The following table contains calculated formation energy, volume per atom and density of states near the Fermi level for 8 crystals of space group P-4m2. All calculations used r2SCAN and were run in VASP.

```
crystal      formation energy (eV/atom)  volume per atom (Å³)  DOS within 0.2 eV of the Fermi level (states/eV per atom)
Li2CrSe2                         -1.032                21.130                                                       0.41
ZnCuS2                           -0.579                18.390                                                       0.65
Ca3Zr3In2C2                      -0.395                21.529                                                       0.28
Li3MgGa4                         -0.229                16.148                                                       0.31
Fe3Ni3Pt2                        -0.221                12.482                                                       0.71
TiTaCo3Ru3                       -0.134                12.934                                                       1.13
Sr3Hf3In2C2                      -0.102                23.209                                                       0.25
AlSb3P4                           0.201                25.897                                                       0.32
```

In most cases, a crystal whose density of states near the Fermi level is higher has a volume per atom that is smaller. Li2CrSe2 and Li3MgGa4 provide a counterexample. The density of states near the Fermi level of Li2CrSe2 is higher (0.41 states/eV per atom against 0.31 states/eV per atom), but the volume per atom of Li2CrSe2 is larger (21.130 Å³ against 16.148 Å³). The same departure from the trend is seen for AlSb3P4 and Ca3Zr3In2C2: the density of states near the Fermi level is higher for AlSb3P4 (0.32 states/eV per atom) than for Ca3Zr3In2C2 (0.28 states/eV per atom), but the volume per atom of AlSb3P4 (25.897 Å³) is larger than that of Ca3Zr3In2C2 (21.529 Å³). The density of states near the Fermi level ranges from 0.25 states/eV per atom for Sr3Hf3In2C2 to 1.13 states/eV per atom for TiTaCo3Ru3.